Density of states near the Fermi level and work function of films with (11-20) faces from calculation

Using the unnamed code, we computed the density of states near the Fermi level and work function of 14 films with (11-20) faces at the r2SCAN level. The results are listed in the table. Structural relaxation had been carried out separately with PBEsol before the properties were computed.

```
crystal             crystal structure                    film  DOS within 0.2 eV of the Fermi level (states/eV per atom)  work function (eV)
Hf4Ta6C5(11-20)                     –  8 Å, Hf at the surface                                                      0.824                3.19
Ti2VCN2(11-20)                   P3m1                   5.9 Å                                                      0.520                3.63
TiV3Al2C2(11-20)                 P3m1                   4.4 Å                                                      0.446                3.93
FeNiCu(11-20)                    P3m1                   6.2 Å                                                      0.692                4.23
CoCuAg(11-20)                    P3m1                   4.0 Å                                                      0.451                4.30
MoGeC2(11-20)                    P3m1                   8.0 Å                                                      0.290                4.53
Co3Ni3Pd2Pt(11-20)                  –  8 Å, Pt at the surface                                                      0.872                4.70
TaSi3Ge2C2(11-20)                P3m1                   8.4 Å                                                      0.272                4.74
CoNiSi4(11-20)                   R-3m                   3.8 Å                                                      0.443                4.74
SnTeSe(11-20)                    P3m1                   8.3 Å                                                      0.412                4.92
ZnAl3C3(11-20)                    R3m                   8.4 Å                                                      0.375                4.95
PtTeSe(11-20)                    P3m1                  11.8 Å                                                      0.364                5.07
Si9C(11-20)                       R3m                   5.5 Å                                                      0.296                5.13
GaAl3As4(11-20)                 P-3m1                   7.5 Å                                                      0.290                5.59
```

The density of states near the Fermi level ranges from 0.272 states/eV per atom for TaSi3Ge2C2(11-20) to 0.872 states/eV per atom for Co3Ni3Pd2Pt(11-20). A larger work function is, for most of the crystals, accompanied by a lower density of states near the Fermi level.

Comparing Co3Ni3Pd2Pt(11-20) and TiV3Al2C2(11-20) shows a deviation from this behaviour, since Co3Ni3Pd2Pt(11-20) combines a larger work function (4.70 eV against 3.93 eV) with a density of states near the Fermi level that is higher (0.872 states/eV per atom against 0.446 states/eV per atom). Co3Ni3Pd2Pt(11-20) and CoNiSi4(11-20) have nearly the same work function (4.70 eV and 4.74 eV) but clearly different values of the density of states near the Fermi level (0.872 states/eV per atom and 0.443 states/eV per atom).